Below are 9 crystals of space group C2/c with their refractive index and maximum zone-centre phonon frequency without LO shift, each calculated in the unnamed plane-wave code using r2SCAN.

```
crystal    long-wavelength refractive index  max. phonon at Γ, no LO shift (cm⁻¹)
CaCdSi2O6                             1.742                               1065.52
CaZnSi2O6                             1.748                               1050.94
ThTi2O6                               2.289                                733.44
YTaO4                                 2.071                                820.44
CaMgSi2O6                             1.689                               1069.29
YNbO4                                 2.114                                810.94
Ta2O5                                 2.266                                958.59
BiO2                                  2.507                                656.35
VAg3O4                                2.389                                817.66
```

Crystals with a higher maximum zone-centre phonon frequency without LO shift tend to have a lower refractive index. Exceptions exist, among them Ta2O5 and YTaO4. The maximum zone-centre phonon frequency without LO shift of Ta2O5 is higher (958.59 cm⁻¹ versus 820.44 cm⁻¹), while its refractive index is higher (2.266 versus 2.071). At the top in refractive index stands BiO2 with 2.507, at the bottom CaMgSi2O6 with 1.689. Crystals that contain calcium (3 in the table) average 1.726 in refractive index, against 2.273 for the others.

Whether every crystal listed can be made remains open, since calculations of this kind do not show it. Some exist only on paper.